# Films that contain aluminium: work function, density of states near the Fermi level, surface energy and band gap

Here are 7 films that contain aluminium, each with its work function, density of states near the Fermi level, surface energy and band gap. None of these numbers is measured. They come from r2SCAN+D3(BJ) calculations that I ran in the unnamed code.

| crystal | crystal structure | film | work function (eV) | DOS within 0.2 eV of the Fermi level (states/eV per atom) | surface energy (J/m²) | band gap (eV) |
|---|---|---|---|---|---|---|
| ZrAl3(100) | I4/mmm | 4.0 Å | 3.981 | 0.570 | 2.03 | 0.0 |
| LiAl(110) | Fd-3m | 11.2 Å | 4.104 | 0.220 | 1.00 | 0.0 |
| Zn2Al7(10-10) | P-31m | 8.5 Å | 3.893 | 0.301 | 1.19 | 0.0 |
| Ti4Al5Ag(110) | P4/mmm | 4.0 Å | 3.980 | 1.351 | 1.94 | 0.0 |
| TiAlCu2(110) | Heusler | 4.2 Å | 4.373 | 0.881 | 2.31 | 0.0 |
| Ti2AlO5(001) | Cmcm | 4.8 Å | 3.360 | 0.556 | 1.84 | 0.0 |
| HfAl2(10-10) | P6_3/mmc | 4.5 Å | 3.881 | 0.720 | 2.07 | 0.0 |

I see a general tendency for the surface energy to be higher when the density of states near the Fermi level is higher. It is a tendency, not a law. Ti4Al5Ag(110) and HfAl2(10-10) break the pattern. With 1.351 states/eV per atom, Ti4Al5Ag(110) has the higher density of states near the Fermi level (against 0.720 states/eV per atom for HfAl2(10-10)), while its surface energy of 1.94 J/m² is lower than the 2.07 J/m² of HfAl2(10-10). Splitting the table in two, I get a mean surface energy of 2.03 J/m² for the 3 crystals that contain titanium and of 1.57 J/m² for the rest. TiAlCu2(110) has the highest surface energy here (2.31 J/m²), while LiAl(110) sits at the other end with 1.00 J/m².